This table covers 16 films with (110) faces that contain fluorine. Listed are ionisation energy and minimum direct gap, calculated at the HSE06@PBE level with GPAW. Structural relaxation was done separately, with PBEsol, before these runs.

```
crystal            crystal structure                    film  ionisation energy (eV)  minimum direct gap (eV)
HfNF(110)               half-Heusler                  16.3 Å                    5.78                     4.61
ZnF2(110)                     rutile                  13.3 Å                   10.25                     5.53
SrCaF4(110)                        –  8 Å, Ca at the surface                    8.67                     7.65
LiF(110)                   rock salt                   9.9 Å                    8.98                     8.07
KF(110)                    rock salt                  15.0 Å                    7.42                     6.67
Sn2IF3(110)                     Cmcm                   8.1 Å                    5.96                     3.50
SrF2(110)                   fluorite                   4.1 Å                    8.87                     7.86
NaF(110)                   rock salt                  13.1 Å                    8.08                     6.97
Li3Al3Cl2F10(110)                  –  9 Å, Cl at the surface                    9.24                     6.79
Na4H3F(110)                   P4/mmm                   4.7 Å                    4.98                     4.17
CsF(110)                   rock salt                   8.4 Å                    6.85                     6.19
Cs2InAgF6(110)                 Fm-3m                  12.7 Å                    7.55                     4.17
MgZnHF3(110)                    Cmcm                  13.5 Å                    9.22                     7.13
SrPbF4(110)                        –  8 Å, Pb at the surface                    7.21                     6.57
BaSrF4(110)                        –  8 Å, Ba at the surface                    7.86                     7.30
LiAlF4(110)                    P-43m                   8.8 Å                   11.49                     8.98
```

- Crystals with a larger minimum direct gap mostly have a higher ionisation energy as well.
- BaSrF4(110) and ZnF2(110) do not fit this pattern. Minimum direct gap is larger for BaSrF4(110) (7.30 eV against 5.53 eV), while its ionisation energy is lower (7.86 eV against 10.25 eV).
- At the top of the ionisation energy range is LiAlF4(110) with 11.49 eV. At the bottom is Na4H3F(110) with 4.98 eV.